### Computed minimum direct gaps of crystals that contain silicon

Below are the minimum direct gaps of 17 crystals that contain silicon. These were computed, not measured. We used WC as run in FLEUR MaX-R8.1. The geometries came from an earlier relaxation with PBEsol. The mean atomic mass in the table followed directly from each formula.

```
crystal	mean atomic mass (u)	minimum direct gap (eV)
OsSi (P2_13)	109.2	0.560
CdSiAs2 (I-42d)	72.6	0.532
NbCoSi (half-Heusler)	60.0	1.140
SiGe2 (P3m1)	57.8	0.433
HfSiC2 (P6_3mc)	57.6	1.002
SiGe (Cm)	50.4	0.212
VCoSi (half-Heusler)	46.0	1.015
Si3PbC4 (P3m1)	42.4	1.145
Si9Sn (I-4m2)	37.1	0.173
Ge2SiN4 (Imma)	32.8	2.297
HfSi3O8 (C2/m)	32.6	3.376
Si3SnC4 (P3m1)	31.4	2.518
HfSi5N8 (R-3m)	30.8	1.768
SiGeO4 (Cmmm)	27.5	3.047
Si3GeC4 (P3m1)	25.6	3.221
Si5GeN8 (R-3m)	23.2	2.375
SiC (Imm2)	20.0	1.508
```

Of all the crystals, HfSi3O8 reached the largest minimum direct gap: 3.376 eV. Si9Sn had the smallest minimum direct gap: 0.173 eV. A higher mean atomic mass generally went with a smaller minimum direct gap. This was a tendency, not a strict rule. NbCoSi went against this. Its mean atomic mass was higher than that of Si9Sn (60.0 u against 37.1 u). Yet its minimum direct gap was larger: 1.140 eV against 0.173 eV. In Si3GeC4 3.221 eV, Si3SnC4 2.518 eV, Si3PbC4 1.145 eV, one element moved down its group. The minimum direct gap fell without a break.